**Crystals of the CsCl type: electron–phonon coupling constant and elastic constant C44**

The table lists electron–phonon coupling constant and elastic constant C44 for 18 crystals of the CsCl type. All values were calculated with r2SCAN in the unnamed plane-wave code.

```
crystal,electron–phonon coupling λ,C44 (GPa)
AlNi,0.266,135.0
GaCo,0.114,124.9
ScAl,0.181,99.1
ZnCu,0.299,98.9
GaNi,0.475,97.7
RuSi,0.158,81.3
MgSc,0.314,60.0
InPd,0.477,55.5
MgAg,0.235,54.4
ScAg,0.378,47.7
LuAu,0.491,46.3
ScRu,0.367,43.6
LuAg,0.313,43.0
YRh,0.104,37.9
LiLu,0.297,29.6
CaPd,0.138,27.0
SrCd,0.375,21.5
CaLi,0.171,11.2
```

Across these crystals, knowing the electron–phonon coupling constant says little about the elastic constant C44.